**Computed outward shift of the neighbours and maximum shift of a host atom of selected point defects in crystals that contain zinc**

Calculated values of outward shift of the neighbours and maximum shift of a host atom for 11 point defects in crystals that contain zinc follow. Method: Stillinger-Weber. Program: LAMMPS 22 Jul 2025.

```
crystal	crystal structure	defect	mean outward shift of neighbours (Å)	max. shift of a host atom (Å)
Zn2CdHgS4	R3m	Cd vacancy, cell of 31 atoms	-0.26	0.413
Zn3Te2Se	P3m1	Te-on-Se antisite, cell of 24 atoms	0.12	0.132
Zn2SeS	P-4m2	Se-on-S antisite, cell of 32 atoms	0.07	0.072
ZnCd2Hg3Te6	P3m1	Cd-on-Hg antisite (site 2 of 3), cell of 36 atoms	0.01	0.006
ZnHgSe2	P3m1	Zn vacancy (site 3 of 3), cell of 35 atoms	-0.38	0.393
ZnCd3S4	P-43m	Zn-on-Cd antisite, cell of 32 atoms	-0.12	0.123
Zn5Cd5Te8S2	Cm	Cd vacancy (site 4 of 5), cell of 39 atoms	-0.51	0.568
ZnS	I-4m2	Zn vacancy, −1% biaxial strain in the (001) plane, cell of 31 atoms	-0.31	0.317
Zn2TeSe	R3m	Zn-on-Se antisite, cell of 28 atoms	0.06	0.079
CdZnS2	P3m1	Zn-on-Cd antisite (site 3 of 3), cell of 36 atoms	-0.12	0.125
ZnCdSeS	P3m1	Se-on-S antisite (next to 4 Zn), cell of 32 atoms	0.07	0.069
```

The largest maximum shift of a host atom belongs to the Cd vacancy in Zn5Cd5Te8S2, at 0.568 Å. The smallest maximum shift of a host atom belongs to the Cd-on-Hg antisite in ZnCd2Hg3Te6, at 0.006 Å. In most cases, the outward shift of the neighbours is smaller where the maximum shift of a host atom is larger. Compare the Te-on-Se antisite in Zn3Te2Se and the Cd-on-Hg antisite in ZnCd2Hg3Te6: maximum shift of a host atom 0.132 Å against 0.006 Å, outward shift of the neighbours 0.12 Å against 0.01 Å. Despite the larger maximum shift of a host atom, the Te-on-Se antisite in Zn3Te2Se has the larger outward shift of the neighbours.